The table below lists formation energy and density for 13 crystals that contain titanium. All values are calculated, using PET-MAD-S 1.6 in UPET.

| crystal | structure | formation energy (eV/atom) | density (g/cm³) |
|---|---|---|---|
| TiSi | zinc blende | 0.682 | 2.64 |
| TiTa | Pmmn | 0.090 | 10.74 |
| TiTa | Pmm2 | 0.060 | 10.83 |
| ZrTi3 | P6_3/mmc | 0.027 | 5.11 |
| TiTaCu6 | Pmm2 | −0.004 | 9.87 |
| TiSeSN2 | I-4m2 | −0.034 | 4.31 |
| TiZn3 | Cu3Au type | −0.241 | 6.98 |
| Ti3TaSi3Ge | Pmm2 | −0.436 | 6.61 |
| TiPdSi2 | P2_1/m | −0.463 | 5.85 |
| Ti2GeC | P6_3/mmc | −0.923 | 5.63 |
| Zr2Ti2NbWN6 | P3m1 | −1.457 | 8.25 |
| Ti2CN | P4/mmm | −1.552 | 5.11 |
| ZrHfTi2N4 | Cm | −1.940 | 8.09 |

Sorting by formation energy doesn't put the densities in any clear order.